The following table gives calculated values for 7 films with (100) faces that contain aluminium. The mean nearest-neighbour distance, surface energy and band gap were computed with r2SCAN+D3(BJ)-ATM, and all runs were performed with the unnamed code.

```
crystal         crystal structure    film  mean nearest-neighbour distance (Å)  surface energy (J/m²)  band gap (eV)
TiAl2(100)                   Cmmm   9.8 Å                               2.7278                  2.100            0.0
AlCu8(100)                 I4/mmm   7.6 Å                               2.4699                  2.040            0.0
AlGa2As3(100)                Imm2   6.0 Å                               2.4324                  0.929            0.5
Al2GaInN4(100)                I-4  11.4 Å                               1.8802                  3.038            0.6
ZnAlNO(100)                Pca2_1  13.7 Å                               1.8340                  1.899            2.2
SrAlGaSe4(100)             P4/nbm  15.3 Å                               2.5137                  0.357            2.5
Al2O3(100)                   C2/m   5.8 Å                               1.7800                  0.897            5.2
```

Crystals with a higher surface energy tend to have a smaller band gap, although the relation is not strict. This does not hold for Al2GaInN4(100) and AlCu8(100). The surface energy is 3.038 J/m² for Al2GaInN4(100) and 2.040 J/m² for AlCu8(100), while the band gap is 0.6 eV and 0.0 eV, so the band gap of Al2GaInN4(100) is larger.